### Table of surface energy, band gap and mean nearest-neighbour distance for films with (11-20) faces that contain boron

Below are 12 films with (11-20) faces that contain boron. The surface energy, band gap and mean nearest-neighbour distance in the table come from PBEsol calculations run in GPAW.

| crystal | crystal structure | film | surface energy (J/m²) | band gap (eV) | mean nearest-neighbour distance (Å) |
|---|---|---|---|---|---|
| ScB2(11-20) | P6/mmm | 4.7 Å | 3.349 | 0.0 | 1.960 |
| MoB2(11-20) | P6/mmm | 10.6 Å | 2.535 | 0.0 | 1.939 |
| AlB2(11-20) | P6/mmm | 10.5 Å | 2.318 | 0.0 | 1.914 |
| B3AsP2(11-20) | P3m1 | 8.1 Å | 1.962 | 0.4 | 1.941 |
| NbSi2B(11-20) | R3m | 6.2 Å | 1.467 | 0.0 | 2.111 |
| B3BiSbAs(11-20) | P3m1 | 5.5 Å | 1.090 | 0.0 | 2.104 |
| AlBSbAs(11-20) | R3m | 7.7 Å | 0.837 | 0.6 | 2.192 |
| VGe2B(11-20) | P3m1 | 5.4 Å | 0.790 | 0.0 | 2.066 |
| GaBSbAs(11-20) | R3m | 7.7 Å | 0.774 | 0.5 | 2.190 |
| AlBSbN(11-20) | P3m1 | 6.8 Å | 0.396 | 0.4 | 1.771 |
| InBAs2(11-20) | R3m | 7.6 Å | 0.212 | 0.5 | 2.192 |
| B2PN(11-20) | P3m1 | 8.6 Å | 0.050 | 0.7 | 1.627 |

There is a tendency for the band gap to be smaller where the surface energy is higher. Compare B3AsP2(11-20) with VGe2B(11-20): at 1.962 J/m² against 0.790 J/m², the surface energy of B3AsP2(11-20) is higher, while its band gap of 0.4 eV is larger than the 0.0 eV of VGe2B(11-20). B2PN(11-20) sits at the low end with a surface energy of 0.050 J/m², and ScB2(11-20) at the high end with 3.349 J/m².